Calculated values (PBE+D3(BJ), the unnamed code) of the volume per atom and density are listed for 15 crystals of space group R-3m. The mean atomic mass follows directly from the formula and was not calculated.

```
crystal     mean atomic mass (u)  volume per atom (Å³)  density (g/cm³)
Li                           6.9                  18.3              0.6
C                           12.0                   8.8              2.3
B                           10.8                   7.1              2.5
BeF                         14.0                   8.9              2.6
C4F                         13.4                   7.7              2.9
S                           32.1                  16.7              3.2
Zn3Ge2P6                    47.9                  18.0              4.4
Cs2Mo2PbO8                  61.0                  19.4              5.2
InSe                        96.9                  29.5              5.5
As                          74.9                  20.9              6.0
YZr2                        90.5                  24.9              6.0
Sn2SeO                      83.1                  20.8              6.6
InSb                       118.3                  27.6              7.1
PtS2                        86.4                  19.3              7.4
Bi2Te3                     160.2                  33.7              7.9
```

Crystals with a higher mean atomic mass mostly have a larger volume per atom as well. An exception: the mean atomic mass of BeF is higher than that of Li (14.0 u against 6.9 u), but its volume per atom is smaller (8.9 Å³ against 18.3 Å³). Likewise, PtS2 has a higher mean atomic mass than As (86.4 u compared with 74.9 u), whereas its volume per atom is smaller (19.3 Å³ compared with 20.9 Å³). The volume per atom is largest for Bi2Te3 (33.7 Å³) and smallest for B (7.1 Å³).